The values in the following table are ionisation energy and electron affinity for 6 films that contain nitrogen, all computed with BLYP in SIESTA.

| crystal | crystal structure | film | ionisation energy (eV) | electron affinity (eV) |
|---|---|---|---|---|
| NaLi3HN(001) | – | 10 Å, Na at the surface | 0.884 | 0.756 |
| Li4HN(001) | – | 10 Å, Li at the surface | 1.809 | 0.353 |
| Li3CuHN(001) | – | 10 Å, Cu at the surface | 4.184 | 3.406 |
| Li3AgHN(001) | – | 10 Å, Ag at the surface | 4.427 | 3.158 |
| Al2PN(11-20) | P3m1 | 8.7 Å | 4.736 | 3.624 |
| GaN(110) | zinc blende | 8.0 Å | 5.443 | 4.231 |

Crystals with a higher ionisation energy tend to have a larger electron affinity as well, though not in every case. For Li4HN(001) and NaLi3HN(001) the order is different: Li4HN(001) has the higher ionisation energy (1.809 eV versus 0.884 eV), while its electron affinity (0.353 eV) is smaller than that of NaLi3HN(001) (0.756 eV). Of all entries, GaN(110) shows the highest ionisation energy (5.443 eV) and NaLi3HN(001) the lowest (0.884 eV).